# Lattice parameter b, Poisson's ratio and density for a set of crystals of space group Cmcm that contain silicon

The table below lists the lattice parameter b, Poisson's ratio and density of 10 crystals of space group Cmcm that contain silicon, as calculated with r2SCAN in VASP.

```
crystal    b (Å)  Poisson's ratio  density (g/cm³)
ZrSi2    14.8717           0.1950            4.870
Si3C      9.9141           0.2051            2.689
Si3Ge    10.9696           0.2067            3.148
HfSi2    14.5953           0.2093            8.030
Si3Sn    11.4751           0.2240            3.600
ZrSi      9.9448           0.2337            5.623
TiSi      9.3656           0.2393            4.269
Si       10.7062           0.2425            2.154
HfSi      9.7890           0.2450           10.190
NbSi      9.4041           0.2710            6.559
```

As a rule, the crystals with the higher Poisson's ratio are those with the smaller lattice parameter b. This does not hold for Si3Sn and Si3C. The Poisson's ratio of Si3Sn is higher (0.2240 against 0.2051), but its lattice parameter b is larger (11.4751 Å against 9.9141 Å). Si3Ge and HfSi2 have nearly the same Poisson's ratio (0.2067 and 0.2093), but clearly different values of the lattice parameter b (10.9696 Å and 14.5953 Å).